## Formation energy, lattice thermal conductivity at 300 K and density across crystals that contain cadmium

Here are 8 crystals that contain cadmium with their formation energy, lattice thermal conductivity at 300 K and density. These values come from r2SCAN calculations run in the unnamed plane-wave code. Keep in mind that the mean atomic mass comes from the formula, not from the calculations.

```
crystal             formation energy (eV/atom)  lattice thermal conductivity at 300 K (W/(m K))  density (g/cm³)  mean atomic mass (u)
Cd2SnO4 (Pbam)                         −1.5488                                                7            7.622                    58
MgCd2Se3 (P3m1)                        −0.9947                                                6            4.808                    81
MgCd2Te3 (P3m1)                        −0.7302                                                6            5.032                   105
CdCu2GeTe4 (I-42m)                     −0.2284                                                5            5.958                   103
TlCd2AgSe4 (I-42m)                     −0.5004                                                2            6.093                   107
Cd5HgTe4Se2 (P3m1)                     −0.5512                                                2            5.981                   119
Cd3Hg2Te5 (R3m)                        −0.4183                                                1            6.466                   138
Cd3HgTe2Se2 (P3m1)                     −0.5500                                                1            6.160                   119
```

On the whole, lattice thermal conductivity at 300 K and mean atomic mass move in opposite directions here. Where the lattice thermal conductivity at 300 K is higher, the mean atomic mass is usually lower. Compare MgCd2Te3 with CdCu2GeTe4. Although MgCd2Te3 has the higher lattice thermal conductivity at 300 K, 6 W/(m K) against 5 W/(m K), its mean atomic mass of 105 u is higher than that of CdCu2GeTe4, 103 u.